### Crystals of space group Fmmm compared by mean nearest-neighbour distance and density

We calculated the mean nearest-neighbour distance and density for 13 crystals of space group Fmmm with PBE in CP2K, and the results are listed below. The mean atomic mass in the table is not a result of the calculations. It follows directly from the chemical formula.

\begin{tabular}{lrrr}
\hline
crystal & mean atomic mass (u) & mean nearest-neighbour distance (Å) & density (g/cm³) \\
\hline
GeSn & 95.7 & 2.7545 & 6.4 \\
ReW2 & 184.6 & 2.7156 & 19.6 \\
Hf3TiSi2Ge2 & 98.1 & 2.7020 & 9.2 \\
Al3W2 & 89.7 & 2.6923 & 9.6 \\
HfTi3Si2Ge2 & 65.4 & 2.6591 & 6.7 \\
Cs2Ni3Se4 & 84.2 & 2.6469 & 4.8 \\
Ta2VSi6 & 64.6 & 2.6269 & 7.5 \\
CaPd2Si2 & 61.8 & 2.5905 & 5.8 \\
SrCa3As2H2 & 45.0 & 2.5802 & 3.2 \\
LaNi2Si2 & 62.5 & 2.5218 & 6.3 \\
Hf2Te2HF3 & 83.8 & 2.2141 & 6.0 \\
Hf2Te2H3F & 79.3 & 2.1825 & 6.0 \\
SiGeO4 & 27.5 & 1.6556 & 2.3 \\
\hline
\end{tabular}

The highest density belongs to ReW2 (19.6 g/cm³), and the lowest to SiGeO4 (2.3 g/cm³). There is a tendency here: a higher mean atomic mass usually goes along with a higher density.

The trend is not followed by Cs2Ni3Se4 and Ta2VSi6. The mean atomic mass of Cs2Ni3Se4 is higher (84.2 u, against 64.6 u for Ta2VSi6), while the density of Cs2Ni3Se4, at 4.8 g/cm³, is lower than the 7.5 g/cm³ of Ta2VSi6. Although its atoms are heavier, Cs2Ni3Se4 is less dense than Ta2VSi6. The reason is the volume per atom: 28.9 Å³ for Cs2Ni3Se4 against 14.2 Å³ for Ta2VSi6. Since density is mean atomic mass over volume per atom, that is all there is to it. Here is one more case that breaks the pattern. The mean atomic mass is higher for Hf2Te2HF3 (83.8 u) than for HfTi3Si2Ge2 (65.4 u), yet the density of Hf2Te2HF3, 6.0 g/cm³, is lower than the 6.7 g/cm³ found for HfTi3Si2Ge2. You might expect the crystal with heavier atoms to be denser. For Hf2Te2HF3 and HfTi3Si2Ge2 it goes the other way, because the atoms of Hf2Te2HF3 take up more room (23.2 Å³ against 16.3 Å³). Density is simply mean atomic mass divided by volume per atom, so the volume wins here.